**Table of net spin moment per atom and density for crystals that contain oxygen**

This table gives 7 crystals that contain oxygen with their net spin moment per atom and density, calculated in SIESTA with LDA.

```
crystal     structure  net moment per atom (μB)  density (g/cm³)
MnSnO3            R-3                      0.99            6.296
VMoSn2O8         Imm2                      0.20            6.290
Sr2CrO4        I4/mmm                      0.26            5.639
VO2          fluorite                      0.33            5.431
Li4Co3NiO8       R-3m                      0.06            5.257
Ti2NbVO8         Pmmm                      0.13            4.916
Li8VO6            R-3                      0.07            2.865
```

A larger net spin moment per atom generally goes with a higher density here, though not in every case. One exception: the net spin moment per atom of VO2 is larger than that of VMoSn2O8, 0.33 μB against 0.20 μB, yet its density, 5.431 g/cm³, is lower than 6.290 g/cm³. Of all entries, MnSnO3 has the highest density, 6.296 g/cm³, and Li8VO6 the lowest density, 2.865 g/cm³. Compared with measurement, LDA usually gives slightly smaller volumes and so slightly higher densities.